Computed volume per atom, density, formation energy and band gap for a set of crystals of 5 elements

Each row of the table corresponds to one of 9 crystals of 5 elements and gives its volume per atom, density, formation energy and band gap. The values were calculated with PBE using VASP.

```
crystal              volume per atom (Å³)  density (g/cm³)  formation energy (eV/atom)  band gap (eV)
LaHfAlPbO6 (F-43m)                   12.6              8.6                      -2.880           3.16
BaSrInBiSe6 (F-43m)                  31.9              5.3                      -0.706           0.00
Al3InAsPN2 (Pm)                      17.2              4.0                      -0.462           0.00
SiGeSnPbO8 (P2)                      10.9              7.0                      -1.554           0.49
MgZnCd2Te3Se (Pmm2)                  32.3              5.0                      -0.607           0.85
Ti4Ni4PtSiGe2 (Pm)                   14.1              7.8                      -0.663           0.00
SrCaZrTiO6 (P4/n)                    12.8              4.7                      -3.208           2.75
Mg2Zn2TeSeS2 (Pm)                    24.8              3.8                      -0.916           1.04
ZrHfNbNiSi4 (P1)                     15.8              7.0                      -0.565           0.00
```

The mean band gap is 2.13 eV among the 3 crystals that contain oxygen and 0.32 eV among the rest. A larger band gap mostly goes together with a lower formation energy in this set, with some exceptions. One departure from this trend is MgZnCd2Te3Se: its band gap of 0.85 eV is larger than that of BaSrInBiSe6 (0.00 eV), yet its formation energy, -0.607 eV/atom, is higher than the -0.706 eV/atom of BaSrInBiSe6.

Band gaps calculated with PBE are usually smaller than measured ones. PBE usually gives volumes slightly larger than measured ones, and so densities that are slightly too low.